# Computed mean nearest-neighbour distance and surface energy for films with (0001) faces

Here are 9 films with (0001) faces, each with its mean nearest-neighbour distance and surface energy as calculated with PET-MAD-S 1.6+D3(BJ) in UPET 0.3.1.

```json
[
  {"crystal": "Si3N4(0001)", "crystal structure": "P6_3/m", "film": "7.3 Å", "mean nearest-neighbour distance (Å)": 1.6702, "surface energy (J/m²)": 3.2},
  {"crystal": "Al2O3(0001)", "crystal structure": "R-3c", "film": "4.3 Å", "mean nearest-neighbour distance (Å)": 1.7336, "surface energy (J/m²)": 2.2},
  {"crystal": "Ge3N4(0001)", "crystal structure": "P6_3/m", "film": "4.7 Å", "mean nearest-neighbour distance (Å)": 1.7775, "surface energy (J/m²)": 2.5},
  {"crystal": "AlGaO3(0001)", "crystal structure": "R-3", "film": "17.7 Å", "mean nearest-neighbour distance (Å)": 1.8588, "surface energy (J/m²)": 1.5},
  {"crystal": "Ga2O3(0001)", "crystal structure": "R-3c", "film": "11.2 Å", "mean nearest-neighbour distance (Å)": 1.8779, "surface energy (J/m²)": 1.5},
  {"crystal": "Rh2O3(0001)", "crystal structure": "R-3c", "film": "9.2 Å", "mean nearest-neighbour distance (Å)": 1.9677, "surface energy (J/m²)": 2.0},
  {"crystal": "Sc2O3(0001)", "crystal structure": "P-3m1", "film": "5.5 Å", "mean nearest-neighbour distance (Å)": 2.1128, "surface energy (J/m²)": 0.9},
  {"crystal": "In2S3(0001)", "crystal structure": "R-3c", "film": "8.7 Å", "mean nearest-neighbour distance (Å)": 2.5728, "surface energy (J/m²)": 0.3},
  {"crystal": "MoSn2(0001)", "crystal structure": "P6_222", "film": "4.9 Å", "mean nearest-neighbour distance (Å)": 2.7979, "surface energy (J/m²)": 1.6}
]
```

Of all entries, Si3N4(0001) has the highest surface energy (3.2 J/m²) and In2S3(0001) the lowest surface energy (0.3 J/m²). Crystals with a higher surface energy tend to have a smaller mean nearest-neighbour distance. The tendency does not hold for Rh2O3(0001) and AlGaO3(0001). With 2.0 J/m², Rh2O3(0001) has a higher surface energy than AlGaO3(0001) (1.5 J/m²), while its mean nearest-neighbour distance, 1.9677 Å, is larger than that of AlGaO3(0001) (1.8588 Å).